## Elastic constant C13 and density computed for crystals that contain lead

The table below lists the elastic constant C13 and density of 7 crystals that contain lead, calculated with PBEsol in the unnamed code.

| crystal | structure | C13 (GPa) | density (g/cm³) |
|---|---|---|---|
| Ti2SnPbO6 | P4/mmm | 126.7 | 7.193 |
| Ti2GePbO6 | P4/mmm | 124.5 | 6.709 |
| NaLaPb2O6 | P4/mmm | 74.5 | 7.479 |
| Pb2SeS | R-3m | 44.2 | 8.071 |
| BaPbO2 | R-3m | 38.6 | 6.654 |
| Sn4Pb | I-4m2 | 30.0 | 6.248 |
| LiPbAs | P4_2/mmc | 26.7 | 5.880 |

As a rule, though not without exception, a crystal with a higher elastic constant C13 also has a higher density. The trend does not hold for every pair. Ti2SnPbO6 has the higher elastic constant C13 (126.7 GPa against 44.2 GPa), yet its density is lower than that of Pb2SeS (7.193 g/cm³ against 8.071 g/cm³).